# Crystals that contain aluminium compared by transverse speed of sound and elastic constant C13

Each row of the table belongs to one of 7 crystals that contain aluminium and gives transverse speed of sound and elastic constant C13, calculated with PET-OMAD-S in UPET 0.3.1.

```
crystal     structure  transverse speed of sound (km/s)  C13 (GPa)
AlB2           P6/mmm                              5.74      -0.44
GaAlAs2          P3m1                              2.82      31.90
AlIn4Sb4As       R-3m                              1.66      49.41
Al2Ga3InN6         R3                              4.16      89.00
Sc2Al2GaN5        R3m                              4.15      94.19
ScAlGa2N4        P3m1                              4.08     103.52
GaAlN2          P-4m2                              4.74     146.00
```

Looking at the transverse speed of sound alone, the range runs from 1.66 km/s for AlIn4Sb4As to 5.74 km/s for AlB2. No clear link between the transverse speed of sound and the elastic constant C13 can be seen here.